A table of outward shift of the neighbours, defect formation energy and maximum shift of a host atom for point defects in crystals that contain oxygen

Using SevenNet 0.13.0 with SevenNet-l3i5, we calculated the outward shift of the neighbours, defect formation energy and maximum shift of a host atom of 10 point defects in crystals that contain oxygen. The results are tabulated here.

| crystal | crystal structure | defect | mean outward shift of neighbours (Å) | defect formation energy (eV) | max. shift of a host atom (Å) |
|---|---|---|---|---|---|
| TiSiO4 | F-43m | Si vacancy, cell of 23 atoms | -0.212 | 15.4 | 0.212 |
| Ba2HfTiO6 | Fm-3m | Ba vacancy, cell of 39 atoms | 0.063 | 7.9 | 0.090 |
| CaPd3O4 | Pm-3n | Ca vacancy, cell of 31 atoms | 0.114 | 6.2 | 0.114 |
| Si3GeO8 | C2/m | O vacancy (site 1 of 3), cell of 35 atoms | -0.019 | 5.1 | 0.240 |
| Al2GaInO6 | R3 | In-on-Al antisite (site 1 of 2), cell of 40 atoms | 0.171 | 4.4 | 0.231 |
| Ba2ZrHfO6 | P4/mmm | Hf-on-Ba antisite, cell of 30 atoms | -0.035 | 4.3 | 0.308 |
| Ga3InO6 | Cm | O vacancy (site 4 of 6), cell of 29 atoms | 0.116 | 4.1 | 0.295 |
| CaCuO2 | P4/mmm | O vacancy, cell of 31 atoms | -0.039 | 2.1 | 0.162 |
| TaNbP2O10 | P4mm | Ta-on-P antisite, cell of 28 atoms | 0.291 | -0.6 | 0.354 |
| ZrHfCd2O6 | R3 | Zr-on-Cd antisite (site 2 of 2), cell of 30 atoms | -0.340 | -3.0 | 0.495 |

In general, maximum shift of a host atom falls as defect formation energy rises in this set. Compared with the O vacancy in CaCuO2, the O vacancy in Si3GeO8 has a higher defect formation energy (5.1 eV versus 2.1 eV) and yet a larger maximum shift of a host atom (0.240 Å versus 0.162 Å).

Defect energies are for neutral defects, with atoms exchanged with the pure elements.